Results for aluminium-doped crystals: change in volume per atom and distance to the site's neighbours

The change in volume per atom and distance to the site's neighbours of 9 aluminium-doped crystals follow, all computed in MACE with MACE-MPA-0+D3(BJ).

| crystal | crystal structure | defect | change in volume (%) | mean distance to neighbours (Å) |
|---|---|---|---|---|
| SiGe5N8 | Pm | Al-doped, cell of 28 atoms | 0.110 | 1.84 |
| ZnCd7Se8 | P3m1 | Al-doped, cell of 48 atoms | −0.856 | 2.43 |
| InAgO2 | R-3m | Al-doped, cell of 28 atoms | −4.457 | 1.95 |
| Si3N4 | I-43d | Al-doped, cell of 28 atoms | 1.083 | 1.85 |
| Ga2CdSe4 | I-4 | Al-doped, cell of 35 atoms | −1.701 | 2.43 |
| ZnF2 | rutile | Al-doped, cell of 24 atoms | −0.727 | 1.86 |
| In2SeS | P3m1 | Al-doped, cell of 32 atoms | −1.103 | 2.51 |
| ZnSiO3 | R32 | Al-doped, cell of 40 atoms | 0.804 | 1.92 |
| Mg4Si3SnN8 | C2 | Al-doped, cell of 32 atoms | 1.161 | 1.90 |

As a rule, where the change in volume per atom is larger, the distance to the site's neighbours is smaller. Compare Al-doped Mg4Si3SnN8 with Al-doped SiGe5N8: the change in volume per atom of Al-doped Mg4Si3SnN8 is larger at 1.161 % (against 0.110 %), but its distance to the site's neighbours of 1.90 Å is larger than the 1.84 Å of Al-doped SiGe5N8. Averaged over the 4 crystals that contain silicon, the change in volume per atom is 0.789 %. The others average −1.769 %.